Calculated mean nearest-neighbour distance, formation energy and density of crystals of three elements

The table lists the mean nearest-neighbour distance, formation energy and density of 9 crystals of three elements, calculated with SevenNet-l3i5 in SevenNet 0.13.0.

```
crystal   structure  mean nearest-neighbour distance (Å)  formation energy (eV/atom)  density (g/cm³)
LaAuPb       P6_3mc                                 3.01                      -0.717            10.81
AlIn2Sb3      P-3m1                                 2.94                      -0.004             6.28
ThOsSi3        I4mm                                 2.52                      -0.671             9.29
GaAlAs2      Pmn2_1                                 2.48                      -0.427             4.31
Zr2TiO6      I4/mmm                                 2.18                      -3.075             5.60
TiWC           P3m1                                 2.11                      -0.500            10.68
ZnSnN2          R3m                                 2.07                       0.104             6.24
HfSi2O6        C222                                 1.66                      -2.962             3.54
Si3GeO8        P312                                 1.64                      -2.488             2.36
```

Of all entries, LaAuPb has the highest density (10.81 g/cm³). The lowest belongs to Si3GeO8 (2.36 g/cm³). Crystals with a higher density mostly have a larger mean nearest-neighbour distance as well. TiWC departs from the tendency relative to AlIn2Sb3: a higher density (10.68 g/cm³ against 6.28 g/cm³) with a smaller mean nearest-neighbour distance (2.11 Å against 2.94 Å). AlIn2Sb3 and ZnSnN2 have nearly the same density (6.28 g/cm³ and 6.24 g/cm³) but clearly different mean nearest-neighbour distances (2.94 Å and 2.07 Å).